Computed maximum gap near the Fermi level and maximum atomic spin moment in point defects in crystals that contain strontium

The following table gives the maximum gap near the Fermi level and maximum atomic spin moment of 12 point defects in crystals that contain strontium. Every value in it was calculated with PBE in SIESTA.

```json
[
  {"crystal": "SrLiSbS3", "crystal structure": "P2_1/c", "defect": "Ni-doped, cell of 24 atoms", "max. gap near the Fermi level (eV)": 0.32, "max. spin moment of an atom (μB)": 0.8},
  {"crystal": "SrZrO3", "crystal structure": "cubic perovskite", "defect": "V-doped, cell of 40 atoms", "max. gap near the Fermi level (eV)": 1.65, "max. spin moment of an atom (μB)": 0.9},
  {"crystal": "KSrCO3F", "crystal structure": "Amm2", "defect": "Bi-doped, +2% biaxial strain in the (11-20) plane, cell of 28 atoms", "max. gap near the Fermi level (eV)": 2.60, "max. spin moment of an atom (μB)": 0.6},
  {"crystal": "Sr2ScVO6", "crystal structure": "I4/m", "defect": "O vacancy (6-fold site), cell of 29 atoms", "max. gap near the Fermi level (eV)": 1.38, "max. spin moment of an atom (μB)": 0.8},
  {"crystal": "Sr2TaAlO6", "crystal structure": "Fm-3m", "defect": "Sr-on-Ta antisite, cell of 40 atoms", "max. gap near the Fermi level (eV)": 3.51, "max. spin moment of an atom (μB)": 0.3},
  {"crystal": "Sr2ZrHfO6", "crystal structure": "P4/mbm", "defect": "Hf vacancy, cell of 39 atoms", "max. gap near the Fermi level (eV)": 3.52, "max. spin moment of an atom (μB)": 0.5},
  {"crystal": "SrMg2FeH8", "crystal structure": "P-3m1", "defect": "Fe-on-Mg antisite, cell of 36 atoms", "max. gap near the Fermi level (eV)": 0.99, "max. spin moment of an atom (μB)": 3.2},
  {"crystal": "SrCl2", "crystal structure": "fluorite", "defect": "12.5% Se", "max. gap near the Fermi level (eV)": 3.94, "max. spin moment of an atom (μB)": 0.7},
  {"crystal": "Ba2SrHf3O9", "crystal structure": "Cmmm", "defect": "N-doped, cell of 30 atoms", "max. gap near the Fermi level (eV)": 2.17, "max. spin moment of an atom (μB)": 0.7},
  {"crystal": "Sr2TaGaO6", "crystal structure": "I4/m", "defect": "N-doped, cell of 40 atoms", "max. gap near the Fermi level (eV)": 3.40, "max. spin moment of an atom (μB)": 0.5},
  {"crystal": "SrClF", "crystal structure": "P4/nmm", "defect": "K-doped, cell of 24 atoms", "max. gap near the Fermi level (eV)": 6.07, "max. spin moment of an atom (μB)": 0.1},
  {"crystal": "BaSrMgWO6", "crystal structure": "F-43m", "defect": "Sr-on-W antisite, cell of 40 atoms", "max. gap near the Fermi level (eV)": 2.11, "max. spin moment of an atom (μB)": 0.5}
]
```

If we sort the table by maximum gap near the Fermi level, Ni-doped SrLiSbS3 comes at one end with 0.32 eV and K-doped SrClF at the other with 6.07 eV. On the whole, crystals with a larger maximum gap near the Fermi level have a smaller maximum atomic spin moment, though the rule is not strict. Not every pair fits. For SrCl2 with 12.5% Se and the Sr-on-W antisite in BaSrMgWO6 the maximum gap near the Fermi level is 3.94 eV and 2.11 eV, the maximum atomic spin moment 0.7 μB and 0.5 μB, so SrCl2 with 12.5% Se has the larger maximum atomic spin moment in spite of its larger maximum gap near the Fermi level.